Minimum direct gaps in a set of crystals that contain sodium

The table gives calculated minimum direct gaps for 9 crystals that contain sodium. The calculations were done in ABINIT at the G0W0@LDA level. Before these calculations, the crystal structures had been relaxed with PBE. The mean atomic mass in the table is not a calculated result, since it follows directly from the formula.

| crystal | minimum direct gap (eV) | mean atomic mass (u) |
|---|---|---|
| NaH (rock salt) | 6.8 | 12.00 |
| NaHO (Cmcm) | 5.8 | 13.33 |
| NaI (rock salt) | 5.6 | 74.95 |
| NaLiO (P6_3/mmc) | 5.3 | 15.31 |
| Na3ICl2 (P-3m1) | 5.0 | 44.46 |
| NaTaO3 (cubic perovskite) | 4.7 | 50.39 |
| Na2O (antifluorite) | 3.9 | 20.66 |
| NaMgSb (P4/nmm) | 1.8 | 56.35 |
| NaAu3Se2 (P-3m1) | 1.6 | 128.64 |

The largest minimum direct gap we found belongs to NaH, at 6.8 eV. The smallest belongs to NaAu3Se2, at 1.6 eV. Most of the time, the crystals whose mean atomic mass is higher are the ones whose minimum direct gap is smaller. NaI and Na2O depart from this pattern. The mean atomic mass is higher for NaI (74.95 u) than for Na2O (20.66 u), yet the minimum direct gap of NaI, at 5.6 eV, is larger than the 3.9 eV found for Na2O.